The table lists the effective hole mass, band gap and effective electron mass of 10 crystals of three elements, calculated with PBEsol+D3 in GPAW. The geometries were taken from an earlier relaxation with r2SCAN+D3(BJ). The mean atomic mass follows directly from the formula of each crystal and is not a calculated result.

```
crystal    structure  hole mass (mₑ)  band gap (eV)  mean atomic mass (u)  electron mass (mₑ)
Te2H16C11        P-1           1.194            0.4                  13.9                2.56
SnPbI6            R3           1.083            0.7                 135.9                0.99
BiBrO           Pnma           1.047            2.6                 101.6                0.56
Hg2ICl          I4mm           0.772            1.7                 140.9                0.33
Al4Se3S         P3m1           0.493            1.1                  47.1                0.57
AlSnTe3        P-31m           0.481            0.4                 105.7                0.08
CdPbTe2          R3m           0.399            0.5                 143.7                0.28
Ga4Se3S           Cm           0.305            1.1                  68.5                0.14
Ga4Se3S         P3m1           0.284            0.9                  68.5                0.16
In4Se3S        P-6m2           0.147            0.4                  91.0                0.08
```

A general tendency is seen: as the effective electron mass becomes larger, the effective hole mass mostly becomes larger too. The tendency does not hold for Ga4Se3S (P3m1) compared with AlSnTe3. With effective electron mass values of 0.16 mₑ and 0.08 mₑ, their effective hole masses are 0.284 mₑ and 0.481 mₑ, so the effective hole mass of Ga4Se3S (P3m1) is smaller.

Although the effective electron mass is almost equal for BiBrO and Al4Se3S (0.56 mₑ against 0.57 mₑ), the effective hole mass differs clearly, at 1.047 mₑ and 0.493 mₑ. A mean effective hole mass of 0.307 mₑ is obtained for the 4 crystals that contain sulfur, compared with 0.829 mₑ for the rest. The largest effective hole mass in the table is found for Te2H16C11 (1.194 mₑ), the smallest for In4Se3S (0.147 mₑ).